Computed minimum direct gap, Grüneisen parameter and volume per atom of crystals of two elements

Scope: 9 crystals of two elements. Quantities: minimum direct gap, Grüneisen parameter and volume per atom. All were calculated with PBEsol in VASP.

| crystal | minimum direct gap (eV) | Grüneisen parameter at 300 K | volume per atom (Å³) |
|---|---|---|---|
| Ca3Sb2 (P-3m1) | 0.93 | 1.563 | 32.0 |
| RbBr (CsCl type) | 4.18 | 2.206 | 33.8 |
| RbF (rock salt) | 5.73 | 1.635 | 22.1 |
| Na3Sb (Fm-3m) | 0.49 | 1.955 | 25.8 |
| FeAs2 (Pnnm) | 0.46 | 1.428 | 14.7 |
| Al2Se3 (R-3c) | 1.38 | 1.277 | 20.4 |
| CO2 (P4_32_12) | 6.65 | 0.887 | 7.6 |
| CdS (NiAs type) | 0.63 | 2.244 | 20.1 |
| Al2O3 (Cmc2_1) | 4.16 | 0.045 | 13.3 |

The Grüneisen parameter of CdS is the largest in the set (2.244). The Grüneisen parameter of Al2O3 is the smallest (0.045). Crystals with a larger volume per atom mostly have a larger Grüneisen parameter as well. Ca3Sb2 and CdS do not fit. With 32.0 Å³ against 20.1 Å³, Ca3Sb2 has the larger volume per atom. Its Grüneisen parameter, 1.563, is nonetheless smaller than that of CdS, 2.244. A similar volume per atom does not mean a similar Grüneisen parameter. Al2Se3 and CdS show 20.4 Å³ and 20.1 Å³, but 1.277 and 2.244.